Calculated Fermi velocity, density and formation energy of crystals that contain nickel

Calculated values of Fermi velocity, density and formation energy for 15 crystals that contain nickel follow. Method: LDA. Program: CP2K 2026.2. The mean atomic mass is not a calculated result. It follows from the formula.

\begin{tabular}{lrrrrr}
\hline
crystal & structure & mean atomic mass (u) & mean Fermi velocity (×10⁵ m/s) & density (g/cm³) & formation energy (eV/atom) \\
\hline
NiCu & CsCl type & 61.1 & 1.978 & 9.626 & 0.11 \\
NiCu2 & I4/mmm & 61.9 & 4.846 & 9.622 & 0.02 \\
GaNi3 & Cu3Au type & 61.5 & 2.399 & 9.554 & -0.34 \\
AlNiCu2 & P2/m & 53.2 & 5.524 & 7.818 & -0.27 \\
MgNi2Sb & Heusler & 65.9 & 6.414 & 7.881 & -0.15 \\
MgNiSb & half-Heusler & 68.3 & 6.961 & 6.359 & -0.32 \\
NiSi & rock salt & 43.4 & 8.097 & 5.797 & 0.03 \\
MgNiBi & half-Heusler & 97.3 & 6.798 & 8.383 & -0.14 \\
ZnNiSn2 & P-3m1 & 90.4 & 9.125 & 8.293 & -0.11 \\
NiGe & R-3m & 65.7 & 4.322 & 8.842 & -0.05 \\
Mg2Ni & antifluorite & 35.8 & 7.866 & 3.235 & 0.19 \\
NiAg2 & I4/mmm & 91.5 & 4.812 & 10.735 & 0.18 \\
NiTeSe & P3m1 & 88.4 & 5.607 & 7.664 & -0.22 \\
Ni2AgSi & Heusler & 63.3 & 6.312 & 8.843 & -0.12 \\
Al2NiCu & P4/mmm & 44.1 & 9.012 & 6.192 & -0.49 \\
\hline
\end{tabular}

No trend links the density to the formation energy among the listed crystals. Similar density, different formation energy: NiCu2 with 9.622 g/cm³ and 0.02 eV/atom, GaNi3 with 9.554 g/cm³ and -0.34 eV/atom. The highest formation energy belongs to Mg2Ni, at 0.19 eV/atom. The lowest formation energy belongs to Al2NiCu, at -0.49 eV/atom.